## Formation energy and degree of spin polarisation near the Fermi level of crystals of space group Cmmm

For 8 crystals of space group Cmmm, the formation energy and degree of spin polarisation near the Fermi level were computed at the PBEsol level with CP2K 2026.2. The results are collected in the table.

```
crystal    formation energy (eV/atom)  degree of spin polarisation (%)
Mn3Ni2Pt                      −0.1462                             33.7
Mn2AlB2                       −0.4937                             27.5
VPbO4                         −1.5695                             33.3
Mn4AlGaB4                     −0.4311                             31.1
Fe2Ni5Pt                      −0.1360                             55.8
Mn2Ni5Pt                      −0.1938                              8.7
Fe3Ni2Pt                      −0.1416                             43.8
VSnO4                         −1.9161                            100.0
```

For these crystals, the degree of spin polarisation near the Fermi level cannot be judged from the formation energy, as no clear trend is seen. When the 4 crystals that contain nickel are taken separately, their mean formation energy is −0.1544 eV/atom, against −1.1026 eV/atom for all others. The formation energy ranges from −1.9161 eV/atom for VSnO4 to −0.1360 eV/atom for Fe2Ni5Pt.